## Calculated formation energy, shear modulus, density and volume per atom for crystals of space group Imm2 that contain rhodium

Here we look at 8 crystals of space group Imm2 that contain rhodium. For each one the table gives formation energy, shear modulus, density and volume per atom, calculated with PET-OMat-S using UPET. Not every crystal in this list is known to be makeable. Calculations like these do not settle that question, and some of the crystals exist only on paper.

| crystal | formation energy (eV/atom) | shear modulus (GPa) | density (g/cm³) | volume per atom (Å³) |
|---|---|---|---|---|
| RhRu3 | 0.014 | 158 | 12.195 | 13.8 |
| CoRhRu | 0.099 | 140 | 11.341 | 12.8 |
| V2CrRh5 | -0.297 | 100 | 10.211 | 13.6 |
| NiCuRh | 0.076 | 69 | 10.056 | 12.4 |
| LaSmNi2Rh2 | -0.537 | 39 | 9.733 | 17.4 |
| LaSmCu2Rh2 | -0.495 | 32 | 9.437 | 18.2 |
| Al6Co2NiPtRh2 | -0.798 | 45 | 7.916 | 12.9 |
| LaYRh2As2 | -1.086 | 22 | 7.583 | 21.3 |

The volume per atom and the formation energy tend to move in opposite directions. A crystal with a larger volume per atom usually has a lower formation energy. The tendency does not hold everywhere. Take RhRu3 and Al6Co2NiPtRh2. The volume per atom of RhRu3 is 13.8 Å³ and that of Al6Co2NiPtRh2 is 12.9 Å³, so RhRu3 has the larger volume per atom. Even so, the formation energy of RhRu3 is higher than that of Al6Co2NiPtRh2, 0.014 eV/atom compared with -0.798 eV/atom. CoRhRu has a volume per atom of 12.8 Å³ and Al6Co2NiPtRh2 one of 12.9 Å³, so the two are nearly equal in this respect. Their formation energy tells a different story: 0.099 eV/atom for CoRhRu, -0.798 eV/atom for Al6Co2NiPtRh2.